# Calculated band gap, phonon-limited electron mobility at 300 K and c-axis phonon-limited hole mobility at 300 K of crystals that contain gallium

For 10 crystals that contain gallium, the table gives the band gap, phonon-limited electron mobility at 300 K and c-axis phonon-limited hole mobility at 300 K as calculated with PBEsol. The calculations were run in Quantum ESPRESSO. For the mobility, the bands were fitted to HSE06 in VASP, and the electron–phonon couplings come from a GGA in Quantum ESPRESSO. No calculation is involved in the mean atomic mass, which is obtained from the formula.

```
crystal	structure	band gap (eV)	electron mobility at 300 K (cm²/(V s))	mean atomic mass (u)	c-axis phonon-limited hole mobility at 300 K (cm²/(V s))
Al2GaBN4	I-42m	2.97	630.8	23.82	51.19
GaN	wurtzite	1.92	1616.9	41.87	49.40
ScGa2N3	I-4m2	1.88	1053.5	37.74	102.49
AlGa2N3	P-3m1	1.58	616.3	34.74	63.20
ScGaIn2N4	R3m	1.28	1054.6	50.04	32.57
ScAl2GaN4	R-3m	1.23	203.2	28.08	233.74
Al2GaInN4	R3m	1.02	807.5	36.82	0.06
Y2ScGaN4	R-3m	0.50	322.2	43.56	293.15
GaBPN	P3m1	0.45	1012.5	31.38	79.04
GaBP2	P3m1	0.23	472.9	35.62	389.37
```

As a general tendency, the c-axis phonon-limited hole mobility at 300 K and the phonon-limited electron mobility at 300 K move in opposite directions: crystals whose c-axis phonon-limited hole mobility at 300 K is higher usually have a lower phonon-limited electron mobility at 300 K. Al2GaBN4 and ScGa2N3 are one counterexample. The c-axis phonon-limited hole mobility at 300 K of ScGa2N3 (102.49 cm²/(V s)) is higher than that of Al2GaBN4 (51.19 cm²/(V s)), but the phonon-limited electron mobility at 300 K of ScGa2N3 (1053.5 cm²/(V s)) is higher than that of Al2GaBN4 (630.8 cm²/(V s)).